## Mean nearest-neighbour distance, Fermi velocity and density of states near the Fermi level of crystals of two elements from calculation

For 14 crystals of two elements, the mean nearest-neighbour distance, Fermi velocity and density of states near the Fermi level listed here were calculated with PBEsol, using Quantum ESPRESSO. Mean atomic masses are taken from the formula rather than from the calculations.

| crystal | mean nearest-neighbour distance (Å) | mean atomic mass (u) | mean Fermi velocity (×10⁵ m/s) | DOS within 0.2 eV of the Fermi level (states/eV per atom) |
|---|---|---|---|---|
| TlBi (CsCl type) | 3.37 | 206.68 | 11.487 | 0.55 |
| BaSb2 (C2/m) | 3.18 | 126.95 | 4.860 | 0.43 |
| InBi (rock salt) | 3.10 | 161.90 | 11.127 | 0.63 |
| Nb3W (P4/mmm) | 2.80 | 115.64 | 5.623 | 1.08 |
| InCu (R-3m) | 2.73 | 89.18 | 11.999 | 0.36 |
| NbAg (NiAs type) | 2.68 | 100.39 | 2.464 | 1.08 |
| TaNi3 (I4/mmm) | 2.54 | 89.26 | 4.409 | 0.37 |
| TiRu (P4/nmm) | 2.52 | 74.47 | 3.292 | 0.84 |
| PdSi (I-4m2) | 2.48 | 67.25 | 6.792 | 0.54 |
| WP (I4_1md) | 2.45 | 107.41 | 4.822 | 0.53 |
| VS (rock salt) | 2.40 | 41.50 | 3.073 | 1.39 |
| WC (zinc blende) | 2.02 | 97.93 | 4.649 | 0.49 |
| NiB (NiAs type) | 1.92 | 34.75 | 3.932 | 0.55 |
| CoF3 (ReO3 type) | 1.88 | 28.98 | 2.141 | 1.00 |

Between CoF3 and TlBi lies the full spread in mean nearest-neighbour distance, from 1.88 Å to 3.37 Å. Crystals with a higher mean atomic mass mostly have a larger mean nearest-neighbour distance as well. An exception appears with WP and InCu. Although WP has the higher mean atomic mass (107.41 u against 89.18 u), its mean nearest-neighbour distance of 2.45 Å is smaller than the 2.73 Å of InCu.